Below are the lattice parameter c and Young's modulus of 10 crystals of space group R3 that contain selenium. The values come from rVV10 calculations done in the unnamed plane-wave code, not from measurement.

| crystal | c (Å) | Young's modulus (GPa) |
|---|---|---|
| Pt3TeSe5 | 15.62 | 75.2 |
| Mo3Te5Se | 20.91 | 55.3 |
| Cr2SiGeSe6 | 19.46 | 50.6 |
| Hf3Te5Se | 20.16 | 47.3 |
| Zr3Te5Se | 20.13 | 47.2 |
| Mg2AsPSe6 | 20.28 | 41.9 |
| Zn2SiGeSe6 | 18.91 | 38.9 |
| Cd2AsPSe6 | 20.17 | 38.2 |
| Sn3Te5Se | 17.11 | 24.4 |
| GaAsP2Se6 | 19.95 | 18.8 |

- The largest lattice parameter c belongs to Mo3Te5Se, at 20.91 Å. The smallest belongs to Pt3TeSe5, at 15.62 Å.
- Sorting by the lattice parameter c does not put the Young's modulus in any recognisable order here.
- Although the lattice parameter c of Zr3Te5Se (20.13 Å) is close to that of GaAsP2Se6 (19.95 Å), their Young's modulus differs clearly, 47.2 GPa for Zr3Te5Se and 18.8 GPa for GaAsP2Se6.

Not every crystal here is known to be makeable. Calculations of this kind cannot show that, and some of these crystals exist only on paper.